Below are the density, minimum direct gap and mean nearest-neighbour distance of 14 crystals of two elements. None of these values is measured: each was calculated with MS0, using VASP 6.6.1.

| crystal | structure | density (g/cm³) | minimum direct gap (eV) | mean nearest-neighbour distance (Å) |
|---|---|---|---|---|
| WO3 | ReO3 type | 7.0 | 1.9 | 1.90 |
| CdTe | P3_121 | 6.4 | 0.4 | 2.85 |
| MoSi2 | P6_222 | 6.3 | 0.7 | 2.55 |
| CdTe | zinc blende | 5.7 | 1.0 | 2.83 |
| Y2O3 | P-3m1 | 5.5 | 5.1 | 2.27 |
| CrSi2 | P6_222 | 5.1 | 1.1 | 2.45 |
| Y2Se3 | P-3m1 | 5.1 | 2.2 | 2.86 |
| AlSe | I4/mmm | 4.4 | 1.9 | 2.47 |
| SiO2 | rutile | 4.3 | 6.4 | 1.76 |
| SiGe | zinc blende | 3.9 | 2.7 | 2.40 |
| TiO2 | I4_1/amd | 3.8 | 3.0 | 1.94 |
| SnS2 | I-42d | 3.4 | 2.5 | 2.41 |
| BeO | P4_2/mnm | 2.9 | 8.3 | 1.61 |
| SiO2 | P2_1 | 2.2 | 6.2 | 1.60 |

As the minimum direct gap becomes larger, the mean nearest-neighbour distance mostly becomes smaller, with some exceptions. Y2Se3 and MoSi2 go against this tendency. The minimum direct gap is larger for Y2Se3 (2.2 eV) than for MoSi2 (0.7 eV), whereas the mean nearest-neighbour distance of Y2Se3, 2.86 Å, is larger than that of MoSi2, 2.55 Å. Comparing SiGe with WO3 gives another counter-example: the minimum direct gap of SiGe is 2.7 eV and that of WO3 is 1.9 eV, so SiGe has the larger minimum direct gap, but its mean nearest-neighbour distance is larger, at 2.40 Å against 1.90 Å. The mean nearest-neighbour distance ranges from 1.60 Å for SiO2 (P2_1) to 2.86 Å for Y2Se3.